Calculated densities of states near the Fermi level for crystals of space group R3m that contain oxygen

Table of densities of states near the Fermi level for 7 crystals of space group R3m that contain oxygen. The calculations were done in VASP 6.6.1 with LAK. Structures come from an earlier relaxation with PBEsol. Mean atomic mass is worked out from the formula, not computed in the runs.

```
crystal    DOS within 0.2 eV of the Fermi level (states/eV per atom)  mean atomic mass (u)
SrGeCO                                                         1.165                 47.06
HfTiNO                                                         0.407                 64.09
ZrNbPb2O6                                                      0.372                 69.45
HfCrNO                                                         0.351                 65.12
ZrHfNO                                                         0.349                 74.93
HfSnNO                                                         0.109                 81.80
GePbCO                                                         0.066                 76.96
```

The density of states near the Fermi level runs from 0.066 states/eV per atom for GePbCO up to 1.165 states/eV per atom for SrGeCO. On the whole, crystals with a higher density of states near the Fermi level have a lower mean atomic mass, though not every pair follows this. Compare ZrNbPb2O6 with HfCrNO: density of states near the Fermi level is 0.372 states/eV per atom and 0.351 states/eV per atom, mean atomic mass is 69.45 u and 65.12 u. So ZrNbPb2O6 has the higher density of states near the Fermi level but the higher mean atomic mass.